# A table of crystals of two elements with elastic constant C11, mean nearest-neighbour distance and density

Here are 16 crystals of two elements. We calculated their elastic constant C11, mean nearest-neighbour distance and density with rev-vdW-DF2, using CP2K.

| crystal | C11 (GPa) | mean nearest-neighbour distance (Å) | density (g/cm³) |
|---|---|---|---|
| GeC3 (P-4m2) | 556 | 1.73 | 5.156 |
| ScB2 (P6/mmm) | 495 | 2.05 | 3.709 |
| HfOs (CsCl type) | 423 | 2.80 | 18.122 |
| WO3 (P4/nmm) | 345 | 1.83 | 6.919 |
| GaN (rock salt) | 323 | 2.14 | 7.109 |
| IrO2 (rutile) | 323 | 1.96 | 11.604 |
| GaN (zinc blende) | 252 | 1.97 | 5.890 |
| CaO (rock salt) | 218 | 2.41 | 3.325 |
| AlP (wurtzite) | 152 | 2.38 | 2.314 |
| IrPb (NiAs type) | 144 | 2.82 | 14.918 |
| ScCu (CsCl type) | 136 | 2.80 | 5.316 |
| AlAs (wurtzite) | 125 | 2.48 | 3.604 |
| PbTe (rock salt) | 109 | 3.30 | 7.728 |
| ScAg (CsCl type) | 107 | 2.96 | 6.385 |
| WSe3 (P4/nmm) | 70 | 2.36 | 5.076 |
| Rb2O (antifluorite) | 62 | 2.94 | 3.966 |

Put the mean nearest-neighbour distance next to the elastic constant C11. Mostly, when one goes up, the other goes down. The trend isn't perfect. Compare IrPb with WSe3. Mean nearest-neighbour distance: 2.82 Å and 2.36 Å. Elastic constant C11: 144 GPa and 70 GPa. So IrPb has the larger mean nearest-neighbour distance, but its elastic constant C11 is higher. For the elastic constant C11, the two ends are GeC3 at 556 GPa and Rb2O at 62 GPa.